### Table of band gap, mean nearest-neighbour distance and ionisation energy for films that contain tellurium

For 19 films that contain tellurium, the band gap, mean nearest-neighbour distance and ionisation energy were calculated with r2SCAN using the unnamed plane-wave code, and the results are collected in the following table.

```
crystal            crystal structure                    film  band gap (eV)  mean nearest-neighbour distance (Å)  ionisation energy (eV)
SnPb4Te2S3(010)                 I4mm                   9.3 Å           0.56                               2.8565                   4.096
TlAgTe(010)                     Pnma                   4.8 Å           0.71                               2.8918                   3.909
GeSn4Te4Se(11-20)                R3m                   8.7 Å           0.86                               2.8454                   4.808
HgZnTe2(11-20)                   R3m                  11.1 Å           1.21                               2.6684                   5.250
CdHg2Te2Se(11-20)               P3m1                   6.9 Å           1.27                               2.7130                   5.310
HgCdTe2(11-20)                  P3m1                   9.2 Å           1.48                               2.7835                   5.451
Hg3TeS2(11-20)                  P3m1                   4.4 Å           1.50                               2.5312                   5.538
ZnCd4Te4Se(100)                I-4m2                   9.0 Å           1.76                               2.6888                   5.548
MgZnHgTe3(11-20)                P3m1                   9.0 Å           1.77                               2.6852                   5.526
Zn2CdTe3(100)                  I-4m2                   6.6 Å           1.88                               2.6488                   5.410
ZnCdTe2(010)                      Cm                   8.8 Å           2.04                               2.6563                   5.506
MgCd4Te4S(010)                    Cm                   9.1 Å           2.09                               2.6670                   5.793
SrCaTe2(110)                  P4/mmm                  19.4 Å           2.15                               3.2300                   4.746
Mg2Zn2CdTe5(010)                Imm2                   8.9 Å           2.39                               2.6830                   5.704
MgZn4Te5(11-20)                  R3m                   8.7 Å           2.44                               2.6162                   5.571
Zn2BeTeSe2(11-20)               P3m1                   9.9 Å           2.45                               2.3374                   5.822
MgZnTe2(110)                   I-42d                  11.1 Å           2.57                               2.6506                   5.750
Zn5Te4Se(11-20)                  R3m                   4.2 Å           2.88                               2.5105                   5.693
Mg2TeSe(11-20)                     –  8 Å, Te at the surface           3.31                               2.5966                   6.340
```

Of all the entries, Zn2BeTeSe2(11-20) shows the smallest mean nearest-neighbour distance and SrCaTe2(110) the largest, with values of 2.3374 Å and 3.2300 Å respectively. As a rule, though not without exceptions, the crystals whose ionisation energy is higher are those whose mean nearest-neighbour distance is smaller. Not every pair follows this rule. With 5.793 eV against 5.538 eV, MgCd4Te4S(010) has a higher ionisation energy than Hg3TeS2(11-20), but its mean nearest-neighbour distance is larger: 2.6670 Å compared with 2.5312 Å.